**Table of maximum gap near the Fermi level and distance to the site's neighbours for point defects in crystals that contain cadmium**

For 6 point defects in crystals that contain cadmium, the maximum gap near the Fermi level and distance to the site's neighbours were calculated with PBE+D3(BJ), using CP2K, and the results are collected in the table.

```
crystal      crystal structure                      defect  max. gap near the Fermi level (eV)  mean distance to neighbours (Å)
Cd4Te3Se                   R3m   P-doped, cell of 32 atoms                                 0.6                             2.53
MgGa4CdO8                F-43m                      25% Sn                                 1.4                             2.17
MgZn2Cd2Te5               Imm2                      20% As                                 0.8                             2.56
Zn5CdS6                    R3m                       5% Al                                 1.6                             2.29
ZnCd2HgTe4                 I-4  Bi-doped, cell of 32 atoms                                 0.6                             3.06
In2CdSe4                  Aem2                    12.5% Sn                                 0.5                             2.72
```

As a rule, where the maximum gap near the Fermi level is larger, the distance to the site's neighbours is smaller. MgZn2Cd2Te5 with 20% As and P-doped Cd4Te3Se go against this tendency: MgZn2Cd2Te5 with 20% As has the larger maximum gap near the Fermi level (0.8 eV against 0.6 eV), yet its distance to the site's neighbours is larger, 2.56 Å against 2.53 Å. If only the 3 crystals that contain tellurium are taken, the mean distance to the site's neighbours is 2.72 Å. For the crystals that remain it is 2.39 Å.